**Point defects in crystals that contain tantalum, calculated change in volume per atom and distance to the site's neighbours**

Below are change in volume per atom and distance to the site's neighbours of 18 point defects in crystals that contain tantalum. We calculated them with the unnamed plane-wave code at the rVV10 level.

| crystal | crystal structure | defect | change in volume (%) | mean distance to neighbours (Å) |
|---|---|---|---|---|
| TaS2 | R-3m | V-doped, cell of 24 atoms | -0.60 | 2.4468 |
| TaSn2Se4S2 | P3m1 | Cl-doped, cell of 36 atoms | 1.13 | 2.8556 |
| TaWMoS6 | P3m1 | Te-doped, cell of 36 atoms | 2.28 | 2.7512 |
| TaWMo2S8 | Pmm2 | Cl-doped, cell of 24 atoms | -0.96 | 2.5305 |
| Ta2MoTe2Se4 | P3m1 | Cl-doped, cell of 36 atoms | -1.94 | 2.5081 |
| TaMnTe2Se2 | P-6m2 | Mg-doped, cell of 24 atoms | 1.74 | 2.8607 |
| TaW3Te4Se4 | P3m1 | Sb-doped, cell of 36 atoms | -0.31 | 2.8036 |
| TaMo4Se10 | P1 | W-doped, cell of 30 atoms | -0.05 | 2.5741 |
| TaWSe3S | P3m1 | Sb-doped, cell of 24 atoms | 4.09 | 2.7079 |
| Ta2W2TeS7 | P3m1 | Al-doped, cell of 48 atoms | 0.54 | 2.7091 |
| TaNbPdSe6 | Cm | P-doped, cell of 45 atoms | -0.14 | 2.5440 |
| Hf2TaSnS8 | P3m1 | Ti-doped, cell of 48 atoms | -0.86 | 2.4812 |
| TaMoTeSe3 | P3m1 | Sc-doped, cell of 24 atoms | 2.02 | 2.7720 |
| Ta2Sn3Se10 | C2/m | In-doped, cell of 30 atoms | 0.29 | 2.8131 |
| Hf3TaTeSe7 | P3m1 | Re-doped, cell of 48 atoms | -0.27 | 2.6693 |
| TaWO4 | P-6m2 | V-doped, cell of 24 atoms | -1.80 | 2.0257 |
| Hf2TiTaSe8 | C2/m | Te-doped, cell of 36 atoms | 1.15 | 2.8627 |
| TaSe2 | P6_3/mmc | Te-doped, cell of 36 atoms | 0.96 | 2.8215 |

The distance to the site's neighbours ranges from 2.0257 Å for V-doped TaWO4 to 2.8627 Å for Te-doped Hf2TiTaSe8. A larger distance to the site's neighbours mostly goes with a larger change in volume per atom here.

An example against the trend: Te-doped TaSe2 has a distance to the site's neighbours of 2.8215 Å, Sb-doped TaWSe3S one of 2.7079 Å. The change in volume per atom of Te-doped TaSe2 is 0.96 %, which is smaller than 4.09 % for Sb-doped TaWSe3S. 12 crystals in the table contain selenium. Their mean distance to the site's neighbours is 2.7327 Å, compared with 2.4907 Å for the remaining ones. The distance to the site's neighbours of Sb-doped TaWSe3S (2.7079 Å) is close to that of Al-doped Ta2W2TeS7 (2.7091 Å). The change in volume per atom, however, is 4.09 % for Sb-doped TaWSe3S and 0.54 % for Al-doped Ta2W2TeS7.